For 10 crystals that contain indium, the mean nearest-neighbour distance, minimum direct gap and density were calculated with r2SCAN+D3(BJ)-ATM using the unnamed code and are given below.

| crystal | structure | mean nearest-neighbour distance (Å) | minimum direct gap (eV) | density (g/cm³) |
|---|---|---|---|---|
| GaInO3 | Cmc2_1 | 1.910 | 2.3 | 6.23 |
| Y2ScInN4 | C2/m | 2.329 | 1.8 | 6.18 |
| ScIn2Cu3O6 | C2/m | 1.907 | 1.4 | 5.84 |
| AlGa2InAs4 | Amm2 | 2.468 | 0.9 | 5.05 |
| AlGa2InSb4 | Amm2 | 2.671 | 0.5 | 5.29 |
| Li2GaInO4 | C2/m | 2.036 | 3.8 | 5.55 |
| InHO | Fddd | 2.022 | 2.9 | 6.18 |
| In2O3 | Pbcn | 2.139 | 1.6 | 7.51 |
| In2Ag2SeS3 | C2 | 2.503 | 0.7 | 5.13 |
| AlGa2InP4 | Amm2 | 2.378 | 1.7 | 3.93 |

At the extremes of minimum direct gap lie Li2GaInO4, with 3.8 eV, and AlGa2InSb4, with 0.5 eV. Crystals with a larger minimum direct gap tend to have a smaller mean nearest-neighbour distance. Y2ScInN4 departs from this trend: its minimum direct gap of 1.8 eV exceeds the 1.4 eV of ScIn2Cu3O6, yet its mean nearest-neighbour distance of 2.329 Å is larger than the 1.907 Å of ScIn2Cu3O6. Along the series AlGa2InP4 1.7 eV, AlGa2InAs4 0.9 eV, AlGa2InSb4 0.5 eV, where one element moves down its group, the minimum direct gap falls at each step.